The following table gives calculated shear modulus, Debye temperature and formation energy for 11 crystals of space group Immm. The calculations used SevenNet-l3i5 and were carried out in SevenNet.

```
crystal,shear modulus (GPa),elastic Debye temperature (K),formation energy (eV/atom)
Al2GaInTe3Se,25.5,237.6,-0.23
CoMo3,42.8,288.1,0.12
Mg2SnS3,27.5,337.1,-1.01
CaHf4Zn2SnO12,76.6,445.8,-2.75
Hf3CN2,134.2,459.8,-1.57
Hf3TiO8,95.5,497.2,-3.39
Nb2CrCN2,84.8,517.1,-0.55
Zr2NbO6,78.4,536.8,-2.91
Zr2GeSnO8,86.5,563.9,-2.42
YSc2N3,120.6,707.2,-1.83
LaCr2B6,134.1,740.0,-0.58
```

The highest Debye temperature in the table belongs to LaCr2B6, and the lowest Debye temperature belongs to Al2GaInTe3Se. In most rows, a higher shear modulus is paired with a higher Debye temperature. Treat this as a tendency, not a rule.

When Hf3CN2 and Zr2GeSnO8 are compared, the tendency is reversed: Hf3CN2 has the higher shear modulus, 134.2 GPa against 86.5 GPa, yet its Debye temperature is lower, 459.8 K against 563.9 K. Hf3TiO8 and Zr2NbO6 form a further exception. Hf3TiO8 has 95.5 GPa for its shear modulus and Zr2NbO6 has 78.4 GPa, so the shear modulus of Hf3TiO8 is higher. Even so, Hf3TiO8 has a Debye temperature of 497.2 K, which is lower than the 536.8 K of Zr2NbO6.